The data cover 9 crystals of four elements. For each one the table gives the density and effective hole mass. We calculated them with r2SCAN+rVV10, using the unnamed plane-wave code.

| crystal | density (g/cm³) | hole mass (mₑ) |
|---|---|---|
| ZrTiGe2O6 (I4mm) | 4.8 | 0.65 |
| ScPbPBr2 (P-6m2) | 4.0 | 1.30 |
| Hf2WMoO10 (Cm) | 7.1 | 1.94 |
| TiSnPb2O6 (Fm-3m) | 8.8 | 0.56 |
| CsLiCdF4 (P4/mmm) | 4.1 | 1.44 |
| Ba2GeSnF8 (P4mm) | 5.3 | 2.94 |
| ZnSnPbSe4 (I-4) | 5.5 | 1.21 |
| Mg4CdSe2S3 (R3m) | 3.2 | 0.67 |
| ZnCdPb2O4 (I4mm) | 7.9 | 0.97 |

In this table, the density says little about the effective hole mass. The effective hole mass is largest for Ba2GeSnF8 and smallest for TiSnPb2O6. The values are 2.94 mₑ and 0.56 mₑ.